Density and mean nearest-neighbour distance of 9 crystals of space group Pmm2 that contain oxygen, from PBE+D3(BJ) calculations in Quantum ESPRESSO 7.5. The mean atomic mass is not a calculated result. It follows from the formula.

| crystal | density (g/cm³) | mean nearest-neighbour distance (Å) | mean atomic mass (u) |
|---|---|---|---|
| CdGeCl2O2 | 4.555 | 2.136 | 48.0 |
| ZnSn3O4 | 5.807 | 2.122 | 60.7 |
| CdGeBr2O2 | 5.459 | 2.198 | 62.8 |
| In2BrClO2 | 5.058 | 2.302 | 62.8 |
| CdSn5O6 | 6.526 | 2.192 | 66.8 |
| CdGeI2O2 | 5.934 | 2.299 | 78.5 |
| Au2Hg6SO3 | 11.281 | 2.247 | 139.8 |
| AuHg3SO | 10.892 | 2.276 | 141.1 |
| Au2Hg6S3O | 10.434 | 2.398 | 142.5 |

Au2Hg6S3O tops the table in mean nearest-neighbour distance with 2.398 Å, and ZnSn3O4 comes last with 2.122 Å. On the whole, the higher the mean atomic mass, the larger the mean nearest-neighbour distance.

Au2Hg6SO3 and In2BrClO2 go against this. Au2Hg6SO3 has the higher mean atomic mass (139.8 u against 62.8 u) but a smaller mean nearest-neighbour distance (2.247 Å against 2.302 Å). Mean nearest-neighbour distance rises steadily along CdGeCl2O2 2.136 Å, CdGeBr2O2 2.198 Å, CdGeI2O2 2.299 Å, where one element moves down its group.

Not all crystals listed here are necessarily possible to make. Some exist only on paper, and calculations like these do not settle the question.